The table below lists the maximum atomic spin moment and maximum gap near the Fermi level of 17 point defects in crystals that contain oxygen, which I calculated with HSE06 in the unnamed plane-wave code. Before these calculations, I relaxed all structures with PBEsol.

| crystal | crystal structure | defect | max. spin moment of an atom (μB) | max. gap near the Fermi level (eV) |
|---|---|---|---|---|
| HfTi3O8 | Cm | Bi-doped, cell of 36 atoms | 0.13 | 1.69 |
| Ca2GeO4 | P2_1/c | Cl-doped, cell of 28 atoms | 0.14 | 2.26 |
| Ba2ZrTiO6 | Fm-3m | O vacancy, cell of 39 atoms | 0.17 | 2.15 |
| SiO2 | C222_1 | Al-doped, cell of 36 atoms | 0.24 | 6.55 |
| Na3VO4 | I-42m | Hf-doped, +2.4% biaxial strain in the (001) plane, cell of 32 atoms | 0.24 | 4.61 |
| MgZn7O8 | Amm2 | Ag-doped, cell of 32 atoms | 0.29 | 1.42 |
| CdSO4 | Pmn2_1 | P-doped, cell of 24 atoms | 0.34 | 2.60 |
| ScAl3O6 | R3 | F-doped, cell of 40 atoms | 0.35 | 6.57 |
| Mg2Zn5O7 | R3m | Ag-doped, cell of 42 atoms | 0.37 | 1.60 |
| TiSi2O6 | C222 | 16.7% N | 0.53 | 2.17 |
| BaTiO3 | P4mm | Ti vacancy, cell of 39 atoms | 0.57 | 2.35 |
| AlGa2InO6 | Cm | Zn-doped, cell of 40 atoms | 0.57 | 2.83 |
| LiTa2AgO6 | R3 | Ta vacancy (site 2 of 2), cell of 39 atoms | 0.58 | 2.26 |
| ScGaIn2O6 | R3 | Sc vacancy, cell of 39 atoms | 0.61 | 2.29 |
| MgZnSn2O6 | R3 | Sn vacancy (site 1 of 2), cell of 39 atoms | 0.64 | 1.78 |
| MgMn4O6 | P-1 | Fe-doped, cell of 33 atoms | 3.89 | 1.64 |
| ZrO2 | P2_1/c | Gd-doped, cell of 24 atoms | 6.90 | 4.53 |

I could not identify a clear trend linking the maximum atomic spin moments to the maximum gaps near the Fermi level in this set. In this set, the maximum atomic spin moment is largest for Gd-doped ZrO2 and smallest for Bi-doped HfTi3O8.